**Computed minimum direct gap and ionisation energy in films that contain oxygen**

We calculated the minimum direct gap and ionisation energy of 7 films that contain oxygen with PBEsol in GPAW and give the results in the table.

```
crystal          crystal structure                    film  minimum direct gap (eV)  ionisation energy (eV)
SiO2(100)                        –  10 Å, O at the surface                     4.60                   8.575
Sr2ZnWO6(010)               P2_1/c                   5.6 Å                     3.11                   5.242
PbSbAsO6(11-20)               P312                   5.1 Å                     2.95                   6.731
AgAsO2(001)                     C2                   6.3 Å                     2.28                   5.154
Sb2O3(001)                    Pccn                  10.8 Å                     2.05                   5.383
Bi2O3(001)                 P-42_1c                   8.3 Å                     1.78                   6.293
SiGeO4(100)                   C2/m                   8.7 Å                     0.41                   6.415
```

The minimum direct gap is largest for SiO2(100) (4.60 eV) and smallest for SiGeO4(100) (0.41 eV). In this table the minimum direct gap and the ionisation energy show no clear relation.